## Table of density, mean nearest-neighbour distance and maximum zone-centre phonon frequency without LO shift, crystals that contain silver

The table lists 10 crystals that contain silver with their density, mean nearest-neighbour distance and maximum zone-centre phonon frequency without LO shift, calculated with SevenNet-0 in SevenNet.

| crystal | density (g/cm³) | mean nearest-neighbour distance (Å) | max. phonon at Γ, no LO shift (cm⁻¹) |
|---|---|---|---|
| Nb4AgBiO12 (P-1) | 4.345 | 1.917 | 914.0 |
| NiCu2Ag (P2) | 9.260 | 2.612 | 247.6 |
| CoAg2 (CdI2 type) | 9.794 | 2.725 | 199.4 |
| TaNbAg2O6 (P4/mmm) | 7.536 | 2.168 | 886.1 |
| LuAgO2 (R-3m) | 8.265 | 2.130 | 633.9 |
| LiCuAgSe2 (C2/m) | 5.029 | 2.571 | 421.7 |
| Ag2HgGeSe2S2 (Fmm2) | 5.720 | 2.429 | 327.0 |
| LiAgH2 (Pmn2_1) | 4.761 | 1.825 | 1229.5 |
| Co2CuAg (R3m) | 9.260 | 2.494 | 279.3 |
| In2Ni3Ag (I4mm) | 8.712 | 2.550 | 207.8 |

Maximum zone-centre phonon frequency without LO shift: maximum for LiAgH2 (1229.5 cm⁻¹), minimum for CoAg2 (199.4 cm⁻¹). A tendency is seen for the maximum zone-centre phonon frequency without LO shift to be lower in crystals whose mean nearest-neighbour distance is larger. An exception is LiCuAgSe2: its mean nearest-neighbour distance is larger than that of Co2CuAg (2.571 Å against 2.494 Å), yet its maximum zone-centre phonon frequency without LO shift is higher (421.7 cm⁻¹ against 279.3 cm⁻¹). Split by whether they contain oxygen, the crystals give mean maximum zone-centre phonon frequencies without LO shift of 811.3 cm⁻¹ (3 crystals) and 416.0 cm⁻¹ (the rest).